**Density, band gap and mean nearest-neighbour distance of crystals that contain bromine from calculation**

Calculations with PBEsol in VASP 6.6.1 supplied the density, band gap and mean nearest-neighbour distance shown here for 13 crystals that contain bromine. The mean atomic mass needs no calculation beyond the formula itself.

```
crystal               density (g/cm³)  mean atomic mass (u)  band gap (eV)  mean nearest-neighbour distance (Å)
TlBr (CsCl type)                7.871                142.14          1.592                                 3.39
CsHgBr3 (P6_3mc)                5.513                114.64          1.581                                 3.01
InAgPBr (I2_12_12_1)            5.018                 83.39          0.454                                 2.51
Rb2CuPbBr6 (Fm-3m)              4.816                 92.11          0.000                                 2.84
YInAsBr3 (Pmmm)                 4.758                 86.39          0.000                                 2.76
BaBr2 (fluorite)                4.503                 99.05          4.585                                 3.29
RbCdBr3 (P6_3mc)                4.446                 87.52          2.684                                 2.96
Cs2BrCl (Heusler)               4.377                 95.29          4.788                                 3.61
CsNaPb2Br6 (P4/mmm)             4.331                104.97          1.472                                 3.16
Ca2SnPBr3 (P4/mmm)              3.899                 67.08          0.000                                 2.91
MgBr2 (rutile)                  3.880                 61.37          3.104                                 2.64
NaBrF (I4/mmm)                  3.533                 40.63          0.834                                 2.29
RbBr (rock salt)                3.421                 82.69          4.218                                 3.42
```

Across the table, mean atomic mass mostly increases along with density, so a higher density tends to mean a higher mean atomic mass. For InAgPBr (density 5.018 g/cm³, mean atomic mass 83.39 u) and CsNaPb2Br6 (density 4.331 g/cm³, mean atomic mass 104.97 u), the tendency fails: the higher density belongs to InAgPBr, yet its mean atomic mass is lower. For CsNaPb2Br6, the heavier atoms do not make it the denser crystal. Each atom occupies 40.245 Å³, compared with 27.596 Å³ for InAgPBr, and density is mean atomic mass divided by volume per atom. That settles which of the two is less dense. The comparison of YInAsBr3 with Cs2BrCl runs against the tendency too: density is 4.758 g/cm³ for YInAsBr3 and 4.377 g/cm³ for Cs2BrCl, so YInAsBr3 has the higher density, but mean atomic mass is 86.39 u for YInAsBr3 and 95.29 u for Cs2BrCl, which makes it lower for YInAsBr3. More room per atom decides the case of Cs2BrCl and YInAsBr3: 36.154 Å³ against 30.151 Å³. With density equal to mean atomic mass over volume per atom, this makes Cs2BrCl the less dense crystal despite its heavier atoms.